### Results for point defects in crystals that contain rhodium: density of states near the Fermi level, distance to the site's neighbours and change in volume per atom

The table lists the density of states near the Fermi level, distance to the site's neighbours and change in volume per atom of 12 point defects in crystals that contain rhodium, as calculated with PBE in VASP 6.6.1.

```
crystal     crystal structure                                            defect  DOS within 0.4 eV of the Fermi level (states/eV per atom)  mean distance to neighbours (Å)  change in volume (%)
YRh2              cubic Laves                                            25% La                                                       0.73                           3.1980                  1.74
ScRh3B                  Pm-3m                                            25% Ti                                                       0.47                           2.8555                 -0.92
Ti3Rh5                   Pbam                                          8.33% Hf                                                       0.53                           2.8261                  0.97
RhRu5                    Pmm2                                            25% Ag                                                       0.96                           2.7288                  0.92
Rh2Ir               CdI2 type  25% Ag, −1.6% biaxial strain in the (0001) plane                                                       1.35                           2.7254                  0.80
CoRh                  WC type                                          12.5% Pd                                                       1.23                           2.6865                  1.98
Al4CuRh                  I422                        Au-doped, cell of 24 atoms                                                       0.41                           2.6580                  1.63
Al4CoRhRu2             P4/mmm                                          12.5% Mo                                                       0.48                           2.6574                  1.14
Ti2Co3Rh3               P-4m2                                          16.7% Ni                                                       1.14                           2.6080                  0.18
Co3Rh2Ru                 P3m1                                          8.33% Ni                                                       1.20                           2.5861                  0.10
RhO2                 P4_2/mnm                        Cl-doped, cell of 24 atoms                                                       0.62                           2.2098                  4.34
Rh3IrO8                  C2/m                        Al-doped, cell of 24 atoms                                                       0.52                           1.9293                 -1.60
```

The density of states near the Fermi level is highest for Rh2Ir with 25% Ag and lowest for Au-doped Al4CuRh, with values of 1.35 states/eV per atom and 0.41 states/eV per atom respectively. In these data, the density of states near the Fermi level gives no clear indication of the change in volume per atom. The 4 crystals that contain cobalt have a mean density of states near the Fermi level of 1.01 states/eV per atom, against 0.70 states/eV per atom for the remaining crystals.